## Calculated densities for crystals of space group P6_3/m

What you see in the table are the densities of 18 crystals of space group P6_3/m, calculated with PBE using VASP. The mean atomic mass is just the formula's atomic masses averaged, so it is not an output of the calculations.

```
crystal     density (g/cm³)  mean atomic mass (u)
SiP2O7                2.789                  20.2
Ga2P3H3O9             3.010                  22.3
Si3As4                3.568                  54.8
V3S4                  4.020                  40.2
SiSb2O7               4.200                  38.4
Sr3CrN3               4.254                  51.0
CeH3O3                4.510                  27.3
Sb3S4                 4.559                  70.5
Cs2TiGe3O9            4.586                  45.0
LaF3                  4.839                  49.0
NaMo3S3               4.849                  58.1
Sn3Sb4                5.000                 120.5
SmH3O3                5.041                  28.8
LaI3                  5.209                 129.9
NaMo3Se3              5.974                  78.3
InMo3Se3              6.557                  91.4
TlMo3Te3              7.665                 125.0
Ta3S4                 8.233                  95.9
```

In general, a higher density comes with a higher mean atomic mass in this table, with some exceptions. SmH3O3 and Si3As4 go against the trend. SmH3O3 has the higher density of the two (5.041 g/cm³ versus 3.568 g/cm³), but its mean atomic mass of 28.8 u is lower than the 54.8 u we get for Si3As4. You might expect Si3As4 to be denser than SmH3O3, given its heavier atoms. But they take up more room, 25.53 Å³ per atom compared with 9.48 Å³, and since density is mean atomic mass over volume per atom, this decides it. Comparing CeH3O3 with V3S4 likewise goes against the trend. With 4.510 g/cm³, CeH3O3 has a higher density than V3S4 at 4.020 g/cm³, but CeH3O3 ends up with a mean atomic mass of 27.3 u, which is lower than the 40.2 u we get for V3S4. Here V3S4 has heavier atoms than CeH3O3 and is still less dense. The explanation is the volume: each atom of V3S4 takes 16.59 Å³, each atom of CeH3O3 only 10.05 Å³. Density is mean atomic mass divided by volume per atom, so nothing else is needed. Take Sn3Sb4 and SmH3O3, with density values of 5.000 g/cm³ and 5.041 g/cm³. Those are nearly the same, but the mean atomic mass comes out as 120.5 u for Sn3Sb4 and 28.8 u for SmH3O3.